Computed minimum optical phonon frequency, maximum zone-centre phonon frequency without LO shift, formation energy and mean nearest-neighbour distance for a set of crystals that contain hafnium

The table below lists the minimum optical phonon frequency, maximum zone-centre phonon frequency without LO shift, formation energy and mean nearest-neighbour distance of 13 crystals that contain hafnium. All values were calculated with PET-OMat-S in UPET 0.3.1.

| crystal | min. optical phonon at Γ (cm⁻¹) | max. phonon at Γ, no LO shift (cm⁻¹) | formation energy (eV/atom) | mean nearest-neighbour distance (Å) |
|---|---|---|---|---|
| Hf2Cd (I4/mmm) | 79 | 142.4 | −0.089 | 3.058 |
| Zr3Hf2Pb (P-6m2) | 35 | 170.7 | −0.028 | 3.142 |
| HfTaGe (I4/mmm) | 83 | 228.2 | −0.568 | 2.753 |
| Hf2SiPb (Pmn2_1) | 47 | 350.2 | −0.182 | 2.714 |
| HfTi2VSi4 (Pmmm) | −39 | 394.1 | −0.423 | 2.584 |
| HfRuN2 (P4/mmm) | −128 | 491.8 | −0.667 | 2.199 |
| Ca3Hf3Al2C2 (P-4m2) | −79 | 580.9 | −0.139 | 2.495 |
| HfCrRuN3 (I4mm) | −191 | 607.0 | −0.597 | 2.084 |
| ZrHfMo4N6 (C2/m) | −190 | 644.0 | −0.750 | 2.141 |
| Hf2WC3 (I4/mmm) | 104 | 675.4 | −0.602 | 2.228 |
| HfNb5C5 (Cm) | 160 | 684.1 | −0.666 | 2.159 |
| HfMo2Si2N5 (R3m) | −34 | 736.6 | −0.511 | 2.015 |
| Zr3Hf3N8 (R-3m) | 65 | 772.6 | −1.675 | 2.132 |

In most cases, a higher formation energy goes together with a lower maximum zone-centre phonon frequency without LO shift. One exception: HfMo2Si2N5 has a higher formation energy than HfRuN2 (−0.511 eV/atom against −0.667 eV/atom), while the maximum zone-centre phonon frequency without LO shift of HfMo2Si2N5 is higher (736.6 cm⁻¹ against 491.8 cm⁻¹). Ca3Hf3Al2C2 and HfTaGe likewise go against the tendency. With a formation energy of −0.139 eV/atom, Ca3Hf3Al2C2 is above HfTaGe at −0.568 eV/atom. Even so, the maximum zone-centre phonon frequency without LO shift of Ca3Hf3Al2C2 is higher: 580.9 cm⁻¹ against 228.2 cm⁻¹. The highest formation energy in the table belongs to Zr3Hf2Pb (−0.028 eV/atom), and the lowest belongs to Zr3Hf3N8 (−1.675 eV/atom). A negative entry among the phonon frequencies should be read as an imaginary frequency. It indicates that the structure is not stable in this form.